The table below lists the elastic constant C12 and elastic constant C44 of 13 crystals of space group I-4, all calculated with PBEsol in GPAW.

| crystal | C12 (GPa) | C44 (GPa) |
|---|---|---|
| TiSnS4 | 5 | 14.45 |
| AlIn4SbP4 | 43 | 42.06 |
| Ga4InAs5 | 42 | 48.87 |
| ZnAlGaSe4 | 30 | 35.94 |
| BeCdSi2As4 | 53 | 54.54 |
| LiZnPTe4 | 10 | 11.73 |
| GaInCdTe4 | 24 | 22.03 |
| CdCuAgSiSe4 | 58 | 26.83 |
| BSbO4 | -4 | 23.90 |
| Si9Sn | 49 | 67.13 |
| ZnGaInSe4 | 36 | 27.33 |
| CaIn2Te4 | 17 | 8.09 |
| Be2SiGeAs4 | 53 | 67.40 |

In most cases, a crystal with a higher elastic constant C12 also showed a higher elastic constant C44. One case ran the other way: CdCuAgSiSe4, with the higher elastic constant C12 (58 GPa against 42 GPa for Ga4InAs5), had an elastic constant C44 of 26.83 GPa, lower than the 48.87 GPa of Ga4InAs5. The elastic constant C12 ranged from -4 GPa for BSbO4 up to 58 GPa for CdCuAgSiSe4.